### Listing of volume per atom, density of states near the Fermi level and Fermi velocity for crystals of space group P4/nmm

The table lists volume per atom, density of states near the Fermi level and Fermi velocity for 10 crystals of space group P4/nmm, calculated with rev-vdW-DF2 in VASP. The atomic mass column needs no calculation. Each value derives from the formula.

| crystal | volume per atom (Å³) | mean atomic mass (u) | DOS within 0.2 eV of the Fermi level (states/eV per atom) | mean Fermi velocity (×10⁵ m/s) |
|---|---|---|---|---|
| ZrCu | 17.258 | 77 | 0.599 | 4.9 |
| CuSe | 18.879 | 71 | 0.698 | 4.4 |
| TiCd | 18.640 | 80 | 0.657 | 3.4 |
| AlCu | 13.631 | 45 | 0.259 | 9.2 |
| FeTe | 21.135 | 92 | 0.723 | 2.9 |
| FeS | 15.856 | 44 | 0.527 | 3.1 |
| CuO | 11.819 | 40 | 0.491 | 4.8 |
| NiO | 10.358 | 37 | 0.828 | 2.0 |
| TiCu | 14.136 | 56 | 0.613 | 3.9 |
| InCu | 18.396 | 89 | 0.351 | 11.2 |

A larger volume per atom mostly goes with a higher mean atomic mass. Not every pair follows the rule. The volume per atom of CuSe is larger than that of InCu, 18.879 Å³ against 18.396 Å³, yet its mean atomic mass, 71 u, is lower than that of InCu, 89 u.